Using the unnamed code, we computed the effective electron mass, minimum direct gap and birefringence of 7 crystals that contain strontium at the PBE level. The results are listed in the table.

| crystal | structure | electron mass (mₑ) | minimum direct gap (eV) | birefringence, extraordinary less ordinary index |
|---|---|---|---|---|
| SrSnB2O6 | R-3 | 0.661 | 4.107 | −0.1505 |
| SrHfO3 | cubic perovskite | 0.488 | 4.003 | 0.0000 |
| BaSrTi2O6 | Fm-3m | 0.596 | 1.810 | 0.0000 |
| Cs2Sr2I3Cl3 | P-4m2 | 0.382 | 4.029 | 0.0030 |
| KSrCO3F | P-6m2 | 0.614 | 4.106 | −0.1201 |
| SrPbCl4 | R-3m | 0.775 | 4.148 | −0.0157 |
| SrPb2F6 | I4/mmm | 1.584 | 4.473 | −0.0475 |

In general, the minimum direct gap increases with the effective electron mass, so that a larger effective electron mass mostly goes along with a larger minimum direct gap. Comparing BaSrTi2O6 and Cs2Sr2I3Cl3 shows a deviation from this behaviour, since BaSrTi2O6 combines a larger effective electron mass (0.596 mₑ against 0.382 mₑ) with a minimum direct gap that is smaller (1.810 eV against 4.029 eV). With a minimum direct gap of 4.473 eV, SrPb2F6 stands at the upper end of the range, while BaSrTi2O6, at 1.810 eV, marks the lower end.